The table below lists the volume per atom and band gap of 17 crystals that contain oxygen, all calculated with PBEsol in VASP 6.6.1.

| crystal | structure | volume per atom (Å³) | band gap (eV) |
|---|---|---|---|
| NiPO3 | R3m | 11.4 | 0.0 |
| VSbO5 | Pm | 12.7 | 0.6 |
| ZrHfNb2O8 | P2 | 12.0 | 0.0 |
| Ta3NbN4O4 | P1 | 10.6 | 1.7 |
| Ti4GeSnO12 | C222 | 19.8 | 3.5 |
| Be3B2O6 | P4_2/mnm | 6.9 | 7.4 |
| TaNbMnO6 | P4_2nm | 11.6 | 0.5 |
| ZnFeO2 | P4/mmm | 9.8 | 0.0 |
| Fe3NiO | Pm-3m | 10.5 | 0.0 |
| CdNiO4 | Imma | 14.7 | 0.0 |
| HfTi2SiO8 | C222 | 11.2 | 2.2 |
| LaIn2SbO6 | R32 | 13.7 | 1.3 |
| VWO5 | Pmc2_1 | 15.6 | 0.0 |
| BaTa3O6 | R3m | 12.2 | 0.0 |
| TaVO5 | Pmn2_1 | 12.9 | 1.6 |
| HfTiO4 | I4_1/amd | 12.0 | 3.6 |
| CaTi3Pb2O9 | P4mm | 12.2 | 1.8 |

There is no clear link between the volume per atom and the band gap in these results.

PBEsol tends to underestimate band gaps compared with measurement.